**Calculated outward shift of the neighbours, density of states near the Fermi level and maximum shift of a host atom of point defects in crystals that contain silicon**

For each of the 7 point defects in crystals that contain silicon below, the outward shift of the neighbours, density of states near the Fermi level and maximum shift of a host atom were calculated with PBEsol, using the unnamed plane-wave code.

```
crystal      crystal structure                                                       defect  mean outward shift of neighbours (Å)  DOS within 0.4 eV of the Fermi level (states/eV per atom)  max. shift of a host atom (Å)
SiGe2Pb                   P3m1  Pb-on-Ge antisite (next to 3 Ge and 1 Si), cell of 36 atoms                                  0.19                                                       0.17                          0.213
ZrTiSi4                   Amm2                   Si vacancy (site 3 of 4), cell of 53 atoms                                 -0.03                                                       0.27                          0.108
Zr2WSi2                 P4/mbm                                 Si vacancy, cell of 29 atoms                                 -0.03                                                       0.46                          0.090
Pt2SiGe                     Pm            Si-on-Ge antisite (site 2 of 4), cell of 32 atoms                                 -0.05                                                       0.26                          0.102
ZrHf3Ti4Si8                 Pm                   Ti vacancy (site 1 of 4), cell of 31 atoms                                 -0.07                                                       0.44                          0.111
Si5Sn3                      P1  Si-on-Sn antisite (next to 1 Si and 3 Sn), cell of 32 atoms                                 -0.18                                                       0.15                          0.187
Si9GeC4                     Cm             C-on-Si antisite (site 9 of 9), cell of 42 atoms                                 -0.37                                                       0.16                          0.369
```

The density of states near the Fermi level and the maximum shift of a host atom tend to move in opposite directions across the table. The Ti vacancy in ZrHf3Ti4Si8 and the Si-on-Ge antisite in Pt2SiGe run against this trend. The maximum shift of a host atom of the Ti vacancy in ZrHf3Ti4Si8 is larger (0.111 Å versus 0.102 Å), while its density of states near the Fermi level is higher (0.44 states/eV per atom versus 0.26 states/eV per atom). The Si vacancy in Zr2WSi2 has the highest density of states near the Fermi level in the table, at 0.46 states/eV per atom, while the Si-on-Sn antisite in Si5Sn3 has the lowest, at 0.15 states/eV per atom.